**Calculated band gap, effective hole mass and effective electron mass of crystals of two elements**

The table collects calculated band gap, effective hole mass and effective electron mass for 7 crystals of two elements. The method was PBEsol+SOC, and the program GPAW 26.7.0. The geometries were not relaxed with the method used here but beforehand with PBEsol.

| crystal | band gap (eV) | hole mass (mₑ) | electron mass (mₑ) |
|---|---|---|---|
| MgO (rock salt) | 4.66 | 1.00 | 0.34 |
| MgS (rock salt) | 2.71 | 0.53 | 0.34 |
| GeS2 (I-42d) | 2.38 | 0.56 | 0.77 |
| Na2Se (antifluorite) | 1.90 | 0.69 | 0.23 |
| BaSe (rock salt) | 1.64 | 0.40 | 0.38 |
| MgSe (rock salt) | 1.63 | 0.33 | 0.28 |
| GeSe2 (I-42d) | 1.29 | 0.35 | 0.55 |

Of all the crystals listed, GeS2 has the largest effective electron mass (0.77 mₑ) and Na2Se the smallest (0.23 mₑ). In this table, effective hole mass and effective electron mass show no clear relation to each other.